# Change in volume per atom and distance to the site's neighbours across iridium-doped crystals

The table below lists 14 iridium-doped crystals with their change in volume per atom and distance to the site's neighbours, all calculated with PET-OMAD-S in UPET 0.3.1.

```
crystal	crystal structure	defect	change in volume (%)	mean distance to neighbours (Å)
Ag	fcc	Ir-doped, cell of 27 atoms	-0.75	2.839
Pt	fcc	Ir-doped, cell of 27 atoms	-0.28	2.753
In2Pt	antifluorite	Ir-doped, cell of 24 atoms	-0.20	2.735
PdTe2	Pa-3	Ir-doped, cell of 24 atoms	-0.50	2.672
Al2NiAgRu	I4mm	Ir-doped, cell of 25 atoms	0.16	2.660
Co3RhSi4	R3	Ir-doped, +1.6% biaxial strain in the (0001) plane, cell of 32 atoms	0.15	2.615
AlRh	CsCl type	Ir-doped, cell of 32 atoms	0.13	2.578
Ga4CuRu	Pmmm	Ir-doped, cell of 24 atoms	-0.12	2.574
ZrPtSi2	Pmn2_1	Ir-doped, cell of 32 atoms	-0.19	2.532
NiRuGe2	Pmn2_1	Ir-doped, cell of 32 atoms	0.26	2.491
BaSi2	Pnma	Ir-doped, cell of 24 atoms	-0.49	2.461
AgOsS3	R3c	Ir-doped, cell of 30 atoms	0.18	2.391
NiSi3P4	I-42m	Ir-doped, cell of 32 atoms	1.14	2.238
RuO2	P4_2/mnm	Ir-doped, cell of 24 atoms	0.28	1.972
```

Crystals with a larger distance to the site's neighbours mostly have a smaller change in volume per atom, although this is a tendency rather than a strict rule. Not every pair follows this. Although Ir-doped Al2NiAgRu has a larger distance to the site's neighbours than Ir-doped BaSi2 (2.660 Å against 2.461 Å), its change in volume per atom is larger (0.16 % against -0.49 %). The change in volume per atom ranges from -0.75 % for Ir-doped Ag up to 1.14 % for Ir-doped NiSi3P4.